Calculated lattice parameter a and effective electron mass of crystals of space group P4/mmm

For 12 crystals of space group P4/mmm, the lattice parameter a and effective electron mass were calculated with SIESTA at the revPBE level. The results are given in the table.

```
crystal,a (Å),electron mass (mₑ)
Ba2HfTiO6,5.8374,0.700
ZrTi2Pb3O9,4.0836,0.771
Ti2SnPb3O9,4.0672,0.753
Ba2ZrSnO6,4.2567,0.280
Ti2SiPb3O9,3.9493,0.659
BaSrTi2O6,4.0032,0.597
Ba2TiSnO6,5.8380,0.371
ScAlBi2O6,3.9874,0.173
Ca2ZrSnO6,4.1494,0.306
TiSnPb2O6,4.1016,0.297
ZrSnPb2O6,4.2145,0.329
Ba2ZrTiO6,5.8515,0.635
```

The effective electron mass ranges from 0.173 mₑ for ScAlBi2O6 to 0.771 mₑ for ZrTi2Pb3O9. The lattice parameter a and the effective electron mass appear to be unrelated within this set. For Ba2HfTiO6 and Ba2TiSnO6, the lattice parameter a is nearly identical (5.8374 Å and 5.8380 Å), but the effective electron mass differs markedly (0.700 mₑ and 0.371 mₑ). Such calculations leave open whether all of these crystals can be produced, and some of them exist only on paper.